# Crystals of space group I-42d that contain selenium: calculated lattice parameter c and volume per atom

The lattice parameter c and volume per atom of 7 crystals of space group I-42d that contain selenium were obtained from PBE+U calculations performed with VASP and are collected in the table.

```
crystal   c (Å)  volume per atom (Å³)
Pr2EuSe4   9.07                 26.72
TlCuSe2   12.05                 26.66
Nd2EuSe4   9.02                 26.34
SrGd2Se4   8.95                 25.75
Sm2EuSe4   8.95                 25.75
Gd2PbSe4   8.93                 25.67
EuGd2Se4   8.90                 25.43
```

- The volume per atom and the lattice parameter c are found to rise together in most cases.
- A departure from this tendency is seen for Pr2EuSe4 and TlCuSe2. Although the volume per atom of Pr2EuSe4 (26.72 Å³) is larger than that of TlCuSe2 (26.66 Å³), its lattice parameter c is smaller, at 9.07 Å against 12.05 Å.
- When the crystals are divided according to whether they contain europium, mean lattice parameters c of 8.98 Å (for the 4 that do) and 9.98 Å (for the others) are found.
- The extremes of the lattice parameter c are given by TlCuSe2 with 12.05 Å at the upper end and by EuGd2Se4 with 8.90 Å at the lower end.